**Crystals of four elements and their mean nearest-neighbour distance, minimum direct gap and formation energy**

The table below lists the mean nearest-neighbour distance, minimum direct gap and formation energy of 9 crystals of four elements. All values were calculated with PBE in GPAW 26.7.0.

| crystal | structure | mean nearest-neighbour distance (Å) | minimum direct gap (eV) | formation energy (eV/atom) |
|---|---|---|---|---|
| NaLiCu2Te2 | P-3m1 | 2.772 | 0.82 | −0.51 |
| Ba2ZnTeO6 | Fm-3m | 2.169 | 0.57 | −1.95 |
| Li3LaAsP | P3m1 | 2.671 | 0.91 | −1.03 |
| ScTaPb2S6 | Fm-3m | 2.632 | 0.18 | −0.80 |
| Sr2ScNbO6 | P4/mmm | 2.145 | 0.96 | −3.07 |
| GeSnTeSe | P4mm | 2.801 | 0.41 | −0.25 |
| CsRbClF | P4mm | 2.947 | 4.83 | −2.27 |
| AlGa3InAs5 | Cm | 2.506 | 0.18 | −0.34 |
| MgMoPb2O6 | Fm-3m | 2.126 | 1.82 | −1.77 |

Crystals with a larger minimum direct gap generally had a lower formation energy. A comparison of Li3LaAsP and Ba2ZnTeO6 gave a contrary result: Li3LaAsP had a larger minimum direct gap (0.91 eV, against 0.57 eV for Ba2ZnTeO6), but its formation energy was higher (−1.03 eV/atom, against −1.95 eV/atom). The highest formation energy in the table was found for GeSnTeSe (−0.25 eV/atom), the lowest for Sr2ScNbO6 (−3.07 eV/atom). The calculations themselves did not show that all the crystals were attainable, and some were known only as theoretical structures.